# Distance to the site's neighbours and change in volume per atom for a set of bismuth-doped crystals

For 19 bismuth-doped crystals we tabulate the distance to the site's neighbours and change in volume per atom. These are computed results, obtained with PET-MAD-S 1.6 using UPET.

```
crystal       crystal structure                      defect  mean distance to neighbours (Å)  change in volume (%)
Co2CuS4                  spinel  Bi-doped, cell of 28 atoms                             2.55                  5.90
Si5Ge2C3                     Cm  Bi-doped, cell of 30 atoms                             2.40                  4.19
HfTi5N6                    C2/m  Bi-doped, cell of 36 atoms                             2.32                  3.60
TaMo3N4                   P-6m2  Bi-doped, cell of 32 atoms                             2.43                  2.83
SiGe3                        Cm  Bi-doped, cell of 36 atoms                             2.69                  2.30
Ge3Sn                      P3m1  Bi-doped, cell of 36 atoms                             2.82                  2.29
Si2Ge3C                      Cm  Bi-doped, cell of 36 atoms                             2.31                  2.21
Si5Ge                      C2/m  Bi-doped, cell of 36 atoms                             2.64                  1.76
PtTeSe                     P3m1  Bi-doped, cell of 27 atoms                             2.77                  1.59
PdSe2                      Pa-3  Bi-doped, cell of 24 atoms                             2.71                  1.47
Sn2Pb3Se3S2                  Cm  Bi-doped, cell of 30 atoms                             2.92                  1.30
ZnAu2SnTe4                I-42m  Bi-doped, cell of 32 atoms                             3.00                  1.16
AuPtSn4                    R-3m  Bi-doped, cell of 24 atoms                             3.17                  1.15
Si2GeSn                   P-6m2  Bi-doped, cell of 32 atoms                             2.69                  0.84
Ti3Sb                     Pm-3n  Bi-doped, cell of 32 atoms                             2.96                  0.64
MgCd4Te4S                    Cm  Bi-doped, cell of 50 atoms                             2.79                  0.36
Zn4Hg2Te3Se3               P3m1  Bi-doped, cell of 36 atoms                             2.66                  0.32
BaYAgTe3                   Cmcm  Bi-doped, cell of 36 atoms                             3.01                  0.18
In2TeC                      R3m  Bi-doped, cell of 28 atoms                             2.89                  0.10
```

As a general trend, a crystal with a larger change in volume per atom tends to have a smaller distance to the site's neighbours. Compare Bi-doped Ge3Sn with Bi-doped Zn4Hg2Te3Se3. The change in volume per atom is 2.29 % for Bi-doped Ge3Sn and 0.32 % for Bi-doped Zn4Hg2Te3Se3, so Bi-doped Ge3Sn has the larger change in volume per atom, but its distance to the site's neighbours is larger: 2.82 Å against 2.66 Å. Another counter-example is given by Bi-doped AuPtSn4 and Bi-doped In2TeC. Although Bi-doped AuPtSn4 has a larger change in volume per atom (1.15 %, against 0.10 % for Bi-doped In2TeC), its distance to the site's neighbours of 3.17 Å is larger than the 2.89 Å found for Bi-doped In2TeC. For the change in volume per atom, the extremes are Bi-doped Co2CuS4 (5.90 %) and Bi-doped In2TeC (0.10 %), the former being the largest and the latter the smallest. Averaged over the 6 crystals that contain tellurium, the change in volume per atom is 0.62 %. For the remaining crystals it is 2.34 %.